The table below lists the calculated estimated Vickers hardness, Poisson's ratio and lattice thermal conductivity at 300 K of 17 crystals of four elements. All values were obtained with PBEsol in the unnamed plane-wave code.

| crystal | structure | estimated Vickers hardness (GPa) | Poisson's ratio | lattice thermal conductivity at 300 K (W/(m K)) |
|---|---|---|---|---|
| AlGa3InSb5 | R3m | 4.03 | 0.27 | 11.85 |
| AlGa3Sb2As2 | Cmm2 | 5.25 | 0.25 | 21.25 |
| Ga2In4As3P3 | P3m1 | 4.83 | 0.28 | 14.89 |
| Al3GaIn2Sb6 | P3m1 | 3.76 | 0.28 | 9.81 |
| In7Sb2As4P | R3m | 3.53 | 0.30 | 8.36 |
| In3SbAsP | P3m1 | 3.69 | 0.30 | 9.71 |
| Ga4In2Sb3As3 | P3m1 | 4.47 | 0.27 | 13.23 |
| AlIn5Sb3As3 | P3m1 | 3.52 | 0.30 | 6.81 |
| B3SbAsP | P3m1 | 17.35 | 0.16 | 161.81 |
| AlGa5As2P4 | P3m1 | 7.02 | 0.24 | 23.47 |
| Ga2InSbAs2 | P3m1 | 4.50 | 0.27 | 7.19 |
| Al2In2SbAs3 | Amm2 | 4.41 | 0.29 | 13.45 |
| Al3GaInSb5 | R3m | 4.14 | 0.27 | 12.97 |
| Al6Sb2AsP3 | P3m1 | 5.65 | 0.27 | 21.79 |
| Al7Sb2As2P3 | R3m | 5.67 | 0.27 | 19.38 |
| AlInBAs3 | Cm | 6.75 | 0.26 | 20.38 |
| Al2GaInSb4 | P3m1 | 3.86 | 0.28 | 11.72 |

There is a broad tendency for the lattice thermal conductivity at 300 K to be higher in crystals whose estimated Vickers hardness is higher. An exception is Ga2InSbAs2: its estimated Vickers hardness is higher than that of AlGa3InSb5 (4.50 GPa against 4.03 GPa), yet its lattice thermal conductivity at 300 K is lower (7.19 W/(m K) against 11.85 W/(m K)). The comparison of Al7Sb2As2P3 with AlGa3Sb2As2 departs from the tendency as well, since Al7Sb2As2P3 has the higher estimated Vickers hardness, 5.67 GPa compared with 5.25 GPa, while its lattice thermal conductivity at 300 K is lower, at 19.38 W/(m K) against 21.25 W/(m K). The estimated Vickers hardness ranges from 3.52 GPa for AlIn5Sb3As3 up to 17.35 GPa for B3SbAsP. The 12 crystals that contain indium have a mean estimated Vickers hardness of 4.29 GPa, while the others average 8.19 GPa.